**Overview of the calculated elastic constant C44, elastic constant C33 and elastic constant C13 of crystals of four elements**

For 10 crystals of four elements, the elastic constant C44, elastic constant C33 and elastic constant C13 were calculated with LDA. The calculations were performed with SIESTA, and the results are collected in the table.

```
crystal      structure  C44 (GPa)  C33 (GPa)  C13 (GPa)
Al4TeSe2S          R3m        9.7      38.10       13.6
CsZn4AsP2       P4/mmm       31.3      69.02       28.8
Mg4AsBr3Cl2      P-62m       13.8      98.86       13.1
MgHg2AsP          P3m1       23.2     103.66       48.0
MgPbSeS            R3m       46.9     108.51       49.0
Mg2ZnAsP          P3m1       34.9     117.80       37.0
LiAgPbN2         P-4m2       30.3     123.65       61.6
AlSnS2F         P4/mmm       51.6     220.60       40.4
Li2TaNbO6          R-3      115.3     299.00      114.9
YSc2GaN4        P4/mmm      135.1     395.12      123.4
```

The elastic constants C33 and elastic constants C44 in the table are broadly correlated: crystals with a higher elastic constant C33 mostly show a higher elastic constant C44. This trend is not followed by MgHg2AsP and CsZn4AsP2. For MgHg2AsP, the elastic constant C33 is 103.66 GPa and the elastic constant C44 is 23.2 GPa, while for CsZn4AsP2 they are 69.02 GPa and 31.3 GPa. Thus the elastic constant C33 of MgHg2AsP is higher, but its elastic constant C44 is lower. A mean elastic constant C33 of 97.33 GPa is obtained for the 4 crystals that contain arsenic, compared with 197.50 GPa for the rest.